**Crystals that contain hafnium: volume per atom and density**

For 6 crystals that contain hafnium, the table gives the volume per atom and density as calculated in VASP at the r2SCAN+rVV10 level. Mean atomic masses need no calculation of the kind above. They are read off the chemical formula.

```
crystal  structure  mean atomic mass (u)  volume per atom (Å³)  density (g/cm³)
SrHfBr6        R-3                    93                  34.4             4.49
HfN      rock salt                    96                  11.4            13.98
HfS2     CdI2 type                    81                  22.3             6.03
HfO2      fluorite                    70                  10.6            11.01
SrHfBr6      Fm-3m                    93                  43.9             3.52
HfN      CsCl type                    96                  10.9            14.72
```

The volume per atom ranges from 10.6 Å³ for HfO2 to 43.9 Å³ for SrHfBr6 (Fm-3m). Crystals with a larger volume per atom mostly have a lower density.

HfN (rock salt) and HfO2 run counter to this tendency. The volume per atom of HfN (rock salt) (11.4 Å³) exceeds that of HfO2 (10.6 Å³), whereas the density of HfN (rock salt) (13.98 g/cm³) is higher than that of HfO2 (11.01 g/cm³). The mean atomic mass of HfN (rock salt) is 96 u, that of HfO2 is 70 u. This difference more than makes up for the larger volume per atom of HfN (rock salt), which is why HfN (rock salt) has the higher density.